Gathered in the table are 16 crystals of space group P4/nmm, together with their minimum direct gap and basal-plane lattice thermal conductivity at 300 K as calculated with VASP using PBEsol.

| crystal | minimum direct gap (eV) | basal-plane lattice thermal conductivity at 300 K (W/(m K)) |
|---|---|---|
| NaZnP | 0.852 | 3.78 |
| KMgBi | 0.463 | 3.15 |
| CsLiSe | 2.389 | 1.59 |
| CsNaS | 2.647 | 1.50 |
| KNaTe | 1.962 | 1.54 |
| NaMgSb | 1.122 | 2.67 |
| RbLiSe | 2.439 | 2.35 |
| RbCaSb | 1.746 | 1.48 |
| NaMgP | 1.622 | 2.80 |
| CaClF | 5.517 | 4.11 |
| KLiSe | 2.606 | 4.19 |
| RbCaAs | 1.510 | 1.78 |
| ScInN2 | 0.521 | 14.50 |
| LaClO | 3.960 | 6.86 |
| Al2GaN3 | 2.392 | 22.54 |
| KMgP | 1.790 | 5.27 |

The highest basal-plane lattice thermal conductivity at 300 K in the set belongs to Al2GaN3 (22.54 W/(m K)), and the lowest to RbCaSb (1.48 W/(m K)). Within this table, the minimum direct gap and the basal-plane lattice thermal conductivity at 300 K show no clear relation to each other. Although the minimum direct gaps of RbLiSe (2.439 eV) and Al2GaN3 (2.392 eV) are almost equal, their basal-plane lattice thermal conductivities at 300 K differ markedly, at 2.35 W/(m K) and 22.54 W/(m K).